# Computed mean nearest-neighbour distance, work function and surface energy of films that contain lanthanum

This entry collects mean nearest-neighbour distance, work function and surface energy of 16 films that contain lanthanum, each obtained with PBEsol in GPAW.

| crystal | crystal structure | film | mean nearest-neighbour distance (Å) | work function (eV) | surface energy (J/m²) |
|---|---|---|---|---|---|
| LaC2(100) | I4/mmm | 7.8 Å | 1.738 | 2.888 | 1.2 |
| LaAl3(0001) | P6_3/mmc | 9.2 Å | 2.856 | 3.288 | 1.3 |
| LaIn3(111) | Cu3Au type | 10.9 Å | 3.223 | 3.579 | 0.8 |
| LaAl2Ge2(11-20) | P-3m1 | 6.4 Å | 2.640 | 3.693 | 1.0 |
| LaAl2Pd2(100) | P4/nmm | 4.4 Å | 2.566 | 3.843 | 1.3 |
| LaGa2(11-20) | P6/mmm | 10.7 Å | 2.764 | 3.880 | 1.4 |
| LaGa3Cu(100) | I4mm | 6.4 Å | 2.595 | 3.908 | 1.3 |
| LaCo2B2(100) | I4/mmm | 7.1 Å | 2.115 | 3.912 | 2.4 |
| LaCu2Si2(100) | I4/mmm | 8.2 Å | 2.503 | 3.927 | 1.6 |
| LaFeGe3(100) | I4mm | 8.6 Å | 2.482 | 3.957 | 1.3 |
| LaRhSi3(100) | I4mm | 6.4 Å | 2.517 | 3.960 | 1.3 |
| LaAl3Au(100) | I4mm | 8.7 Å | 2.694 | 4.077 | 1.4 |
| LaRu2Si2(100) | I4/mmm | 8.4 Å | 2.513 | 4.261 | 2.2 |
| LaRu2P2(101) | I4/mmm | 3.8 Å | 2.418 | 4.455 | 1.8 |
| LaMn2Ge2(101) | I4/mmm | 11.3 Å | 2.523 | 4.537 | 1.7 |
| LaB6(110) | Pm-3m | 8.8 Å | 1.861 | 5.022 | 3.0 |

The surface energy of LaB6(110), 3.0 J/m², is the highest surface energy listed, while that of LaIn3(111), 0.8 J/m², is the lowest surface energy. Crystals with a higher surface energy mostly have a larger work function as well, though not without exception. Compare LaCo2B2(100) with LaAl3Au(100): the surface energy is 2.4 J/m² against 1.4 J/m², while the work function is 3.912 eV against 4.077 eV, so the work function of LaCo2B2(100) is smaller despite its higher surface energy. Another counterexample comes from LaGa2(11-20), whose surface energy (1.4 J/m²) is higher than that of LaFeGe3(100) (1.3 J/m²). Its work function, however, is smaller, at 3.880 eV versus 3.957 eV for LaFeGe3(100).